The defect formation energy and maximum shift of a host atom of hydrogen interstitials in crystals that contain tin

The table below lists the defect formation energy and maximum shift of a host atom of 10 hydrogen interstitials in crystals that contain tin. All values were calculated with r2SCAN using the unnamed plane-wave code.

| crystal | crystal structure | defect | defect formation energy (eV) | max. shift of a host atom (Å) |
|---|---|---|---|---|
| Si2GeSnC2 | I-4m2 | H interstitial, cell of 31 atoms | 0.286 | 0.68 |
| Si2Ge3Sn | P3m1 | H interstitial, cell of 49 atoms | 1.192 | 0.63 |
| Si5Ge7Sn2 | Imm2 | H interstitial, cell of 29 atoms | 1.446 | 0.56 |
| Ge4Sn | C2/m | H interstitial, cell of 31 atoms | 1.549 | 0.54 |
| Ge3Sn | P3m1 | H interstitial, cell of 37 atoms | 1.207 | 0.45 |
| Sr4SnO6 | R-3c | H interstitial, cell of 45 atoms | 2.077 | 0.26 |
| GeSnO4 | P2/c | H interstitial, cell of 25 atoms | 1.899 | 0.16 |
| Ba2GaSnP | P2_1/m | H interstitial, cell of 31 atoms | 0.313 | 0.13 |
| GaCu6Sn | P-6m2 | H interstitial, cell of 25 atoms | 0.583 | 0.05 |
| La5Sn3 | P6_3/mcm | H interstitial, cell of 33 atoms | -1.033 | 0.01 |

The defect formation energy and the maximum shift of a host atom do not appear to be related in any clear way for the crystals listed here. The largest maximum shift of a host atom in the table is found for the H interstitial in Si2GeSnC2 (0.68 Å), and the smallest maximum shift of a host atom for the H interstitial in La5Sn3 (0.01 Å).

The defect energies refer to neutral defects, with atoms exchanged with the pure elements.